This table holds 15 crystals of four elements. The density, Young's modulus, mean nearest-neighbour distance and minimum optical phonon frequency shown for each were calculated with PET-OMat-S in UPET.

| crystal | density (g/cm³) | Young's modulus (GPa) | mean nearest-neighbour distance (Å) | min. optical phonon at Γ (cm⁻¹) |
|---|---|---|---|---|
| Cs2Ag2IBr5 (Fmm2) | 4.57 | 10.71 | 2.8752 | 10.9 |
| Cd4Sb6ICl (C2) | 5.37 | 28.76 | 2.8080 | 24.4 |
| ZrFe3Mo3Sn6 (Cmm2) | 8.74 | 169.87 | 2.7757 | 54.2 |
| ZnHgSeS (P4/mmm) | 7.54 | 71.12 | 2.7356 | −128.9 |
| AlInAg2Te4 (I-4) | 5.42 | 38.98 | 2.7235 | 30.0 |
| Li4CuAgAs2 (R3m) | 4.97 | 66.54 | 2.6084 | 55.2 |
| Mg7ZnTe2Se6 (Amm2) | 3.55 | 42.56 | 2.6028 | 40.1 |
| MgCd3Se2S2 (Cm) | 4.46 | 44.20 | 2.5671 | 38.4 |
| Ti2AlNi2P (R3m) | 5.11 | 197.41 | 2.3947 | 144.3 |
| Y3Sc2AlN6 (P3m1) | 5.14 | 265.91 | 2.3051 | 74.6 |
| Sc4Al2InN7 (R3m) | 4.88 | 300.26 | 2.1933 | 79.6 |
| ScGaIn3N5 (R3m) | 5.87 | 145.05 | 2.1032 | 55.9 |
| Ti2VCN2 (P3m1) | 5.45 | 391.59 | 2.0935 | 126.1 |
| Ba2VPO6 (P4/mmm) | 5.90 | 194.91 | 2.0412 | −590.0 |
| AlBAsN (P3m1) | 4.15 | 232.48 | 1.8104 | 137.9 |

No crystal in the table has a Young's modulus above that of Ti2VCN2 (391.59 GPa) or below that of Cs2Ag2IBr5 (10.71 GPa). I see a tendency for Young's modulus and mean nearest-neighbour distance to move in opposite directions, with some exceptions. Not every pair fits. The mean nearest-neighbour distance of ZrFe3Mo3Sn6 is larger than that of Mg7ZnTe2Se6 (2.7757 Å against 2.6028 Å), although the Young's modulus of ZrFe3Mo3Sn6 is higher (169.87 GPa against 42.56 GPa).

Imaginary phonon frequencies appear in the table as negative values. Whenever one turns up, we can conclude that the structure is not stable in this form.